**Point defects in crystals that contain barium: gap between filled and empty levels and outward shift of the neighbours from calculation**

The table lists the calculated gap between filled and empty levels and outward shift of the neighbours of 6 point defects in crystals that contain barium, obtained at the PBE level with CP2K 2026.2.

| crystal | crystal structure | defect | gap between filled and empty levels (eV) | mean outward shift of neighbours (Å) |
|---|---|---|---|---|
| BaSrF4 | R-3m | Sr-on-Ba antisite, cell of 24 atoms | 6.25 | -0.1 |
| BaClF | P4/nmm | F vacancy, cell of 23 atoms | 0.54 | 0.0 |
| BaZrO3 | Cmmm | O vacancy (site 1 of 2), +1.2% biaxial strain in the (110) plane, cell of 29 atoms | 0.02 | 0.0 |
| BaZr2PbO6 | Pmm2 | O vacancy (6-fold site), cell of 29 atoms | 0.20 | 0.1 |
| Ba2ZrHfO6 | Fm-3m | Hf vacancy, cell of 39 atoms | 0.00 | 0.1 |
| Ba3CaH8 | Pm-3m | Ba vacancy, cell of 47 atoms | 0.00 | 0.4 |

Crystals with a larger gap between filled and empty levels mostly had a smaller outward shift of the neighbours. Not every pair followed this tendency. The O vacancy in BaZr2PbO6 had the larger gap between filled and empty levels (0.20 eV against 0.02 eV for the O vacancy in BaZrO3), yet its outward shift of the neighbours was larger: 0.1 Å against 0.0 Å. At one end of the range was the Ba vacancy in Ba3CaH8, with an outward shift of the neighbours of 0.4 Å. At the other was the Sr-on-Ba antisite in BaSrF4, with -0.1 Å.